Calculated shear modulus, lattice parameter a, bulk modulus and density of crystals with the half-Heusler structure

The table lists the shear modulus, lattice parameter a, bulk modulus and density of 8 crystals with the half-Heusler structure. All values were calculated with LDA in CP2K.

```
crystal	shear modulus (GPa)	a (Å)	bulk modulus (GPa)	density (g/cm³)
CsKTe	4	8.398	14.80	3.4
RbKTe	6	8.148	15.32	3.1
CsKSe	5	7.896	18.31	3.4
CsKS	5	7.613	21.25	3.1
InNiSb	37	6.140	104.82	8.5
TiNiGe	96	5.528	175.49	7.0
MnCoS	21	5.294	177.93	6.5
TiNiSi	106	5.460	186.38	5.5
```

Among the crystals that contain potassium, 4 in all, the mean density is 3.2 g/cm³. Among the remaining ones it is 6.9 g/cm³. The density and the shear modulus tend to go together. A higher density mostly comes with a higher shear modulus. CsKTe and RbKTe do not fit the tendency. CsKTe has a higher density (3.4 g/cm³, against 3.1 g/cm³ for RbKTe). Its shear modulus is lower all the same (4 GPa, against 6 GPa).